## Crystals of space group Imm2: density, minimum direct gap and mean nearest-neighbour distance

The table below lists density, minimum direct gap and mean nearest-neighbour distance for 7 crystals of space group Imm2. All values were calculated at the PBEsol level with VASP.

| crystal | density (g/cm³) | minimum direct gap (eV) | mean nearest-neighbour distance (Å) |
|---|---|---|---|
| LaYAl2O6 | 6.0 | 4.10 | 1.98 |
| Al3SbAsP | 3.6 | 1.09 | 2.47 |
| AlGa6Sb7 | 5.4 | 0.18 | 2.65 |
| HfAl2PbO6 | 8.5 | 3.30 | 1.96 |
| Ga2S3 | 3.7 | 1.53 | 2.25 |
| Ge3Pb5O8 | 8.1 | 1.00 | 2.13 |
| Cd2SiH2O5 | 4.0 | 2.36 | 1.51 |

At the upper end of the minimum direct gap range is LaYAl2O6 with 4.10 eV. At the lower end is AlGa6Sb7 with 0.18 eV. There is a tendency for the minimum direct gap to be smaller in crystals whose mean nearest-neighbour distance is larger, with some exceptions. The tendency does not hold for LaYAl2O6 compared with Cd2SiH2O5. With a larger mean nearest-neighbour distance (1.98 Å, against 1.51 Å for Cd2SiH2O5), LaYAl2O6 has a larger minimum direct gap, 4.10 eV against 2.36 eV. A mean minimum direct gap of 2.69 eV is found for the 4 crystals that contain oxygen, and one of 0.93 eV for the rest.